## Crystals of space group P-43m: effective hole mass, band gap, effective electron mass and density

The table lists the effective hole mass, band gap, effective electron mass and density of 6 crystals of space group P-43m. All values were calculated with PBE in VASP 6.6.1.

```
crystal,hole mass (mₑ),band gap (eV),electron mass (mₑ),density (g/cm³)
MgZn3Te4,0.23,1.2,0.100,4.936
MgCd3Se4,0.25,1.0,0.099,4.841
Y3ZnTlP4,0.82,1.1,0.679,4.019
KLi4Ag3S4,0.50,1.0,0.200,3.629
Na3YMgSe4,1.28,2.1,0.480,3.141
Y2Mg3P4,0.57,1.4,0.448,2.564
```

- As a rule, a larger effective electron mass goes with a larger effective hole mass in this table.
- Compare MgZn3Te4 with MgCd3Se4. MgZn3Te4 has an effective electron mass of 0.100 mₑ, MgCd3Se4 one of 0.099 mₑ. Still, MgZn3Te4 has a smaller effective hole mass, with 0.23 mₑ against 0.25 mₑ.
- Y3ZnTlP4 has the largest effective electron mass, with 0.679 mₑ. MgCd3Se4 has the smallest, with 0.099 mₑ.
- The mean effective electron mass is 0.536 mₑ for the 3 crystals that contain yttrium. It is 0.133 mₑ for the others.